# Calculated elastic constant C33, density, longitudinal speed of sound and transverse speed of sound of crystals that contain titanium

The following table gives elastic constant C33, density, longitudinal speed of sound and transverse speed of sound for 7 crystals that contain titanium. These are calculated values, obtained with UPET at the PET-MAD-S 1.6 level.

```
crystal              C33 (GPa)  density (g/cm³)  longitudinal speed of sound (km/s)  transverse speed of sound (km/s)
Zr2TiSi2 (P4/mbm)          193             5.37                               6.666                              4.05
La2TiMoN4 (P-6m2)          439             7.70                               6.560                              3.73
TiAl2W (P4/mmm)            205             7.61                               5.598                              3.00
ScTi5 (P-62m)              164             4.24                               5.396                              2.38
ZrHf2Ti2N5 (I4/mmm)        466             9.23                               6.664                              3.84
ZrTi2Nb2N5 (R3m)           324             6.97                               7.349                              3.83
HfTiSi (P6_3/mmc)          213             8.44                               5.130                              2.90
```

Crystals whose transverse speed of sound is higher mostly show a higher longitudinal speed of sound as well. Compare Zr2TiSi2 with ZrTi2Nb2N5: transverse speed of sound 4.05 km/s against 3.83 km/s, longitudinal speed of sound 6.666 km/s against 7.349 km/s. Here the higher transverse speed of sound comes with a lower longitudinal speed of sound, contrary to the tendency. The 3 crystals that contain zirconium have a mean longitudinal speed of sound of 6.893 km/s, against 5.671 km/s for the remainder. At the top of the range for longitudinal speed of sound is ZrTi2Nb2N5, with 7.349 km/s. At the bottom is HfTiSi, with 5.130 km/s.